This table holds calculated densities of states near the Fermi level for 12 crystals that contain ruthenium. The method is PBEsol, and the program is GPAW. The geometries come from an earlier relaxation with LDA, not from the method used for the values. The mean atomic mass is not a calculated result. It follows from the formula.

| crystal | structure | mean atomic mass (u) | DOS within 0.2 eV of the Fermi level (states/eV per atom) |
|---|---|---|---|
| TiRu2MoN2 | P4mm | 62 | 0.769 |
| Ru9Re | P-6m2 | 110 | 0.785 |
| HfTiRu2N2 | P4mm | 76 | 1.183 |
| Ni2Ru | Amm2 | 73 | 1.465 |
| TiCrRu2N2 | P4mm | 55 | 1.230 |
| TiRu | CsCl type | 74 | 0.253 |
| La2AlRuO6 | P4/mmm | 50 | 0.282 |
| CoNi2Ru | C2/m | 69 | 1.610 |
| Co2RuSi6 | P-3m1 | 43 | 0.335 |
| NbAlRu2 | Heusler | 81 | 0.086 |
| NbRuN2 | R-3m | 55 | 0.411 |
| Ir2Ru | Amm2 | 162 | 0.991 |

No clear link between the mean atomic mass and the density of states near the Fermi level shows up in these rows. The density of states near the Fermi level ranges from 0.086 states/eV per atom for NbAlRu2 up to 1.610 states/eV per atom for CoNi2Ru.

These results say nothing about whether every crystal here can actually be made. Some exist only on paper.